Record of work function and density of states near the Fermi level for films that contain cadmium

The table below lists the work function and density of states near the Fermi level of 11 films that contain cadmium, all calculated with PBE in VASP. Geometry: relaxed with PBEsol prior to the calculations recorded here.

| crystal | crystal structure | film | work function (eV) | DOS within 0.2 eV of the Fermi level (states/eV per atom) |
|---|---|---|---|---|
| CdCoTe2(11-20) | R3m | 6.4 Å | 4.9 | 0.968 |
| Nb5Cd9Pb6(111) | – | 12 Å, Pb at the surface | 3.9 | 0.621 |
| Al2Cd(100) | – | 7 Å, Cd at the surface | 4.0 | 0.405 |
| Hf2TlCd(110) | – | 9 Å, Tl at the surface | 4.0 | 0.917 |
| Zn2Al10Cd3(100) | – | 7 Å, Zn at the surface | 4.2 | 0.410 |
| Hf4CdAu(110) | – | 9 Å, Cd at the surface | 4.3 | 1.268 |
| CdNiGeSn(10-10) | – | 7 Å, Ge at the surface | 4.2 | 0.492 |
| CdAg3(0001) | P6_3/mmc | 4.8 Å | 4.4 | 0.362 |
| CdNiSn2(10-10) | P-3m1 | 11.0 Å | 4.2 | 0.446 |
| CdGeAsP(11-20) | R3m | 6.1 Å | 5.0 | 0.513 |
| Ca2MgCdSi2(11-20) | – | 9 Å, Cd at the surface | 4.0 | 0.599 |

CdGeAsP(11-20) came out with the largest work function (5.0 eV), while Nb5Cd9Pb6(111) had the smallest work function (3.9 eV). No clear relation between the density of states near the Fermi level and the work function was seen in this table.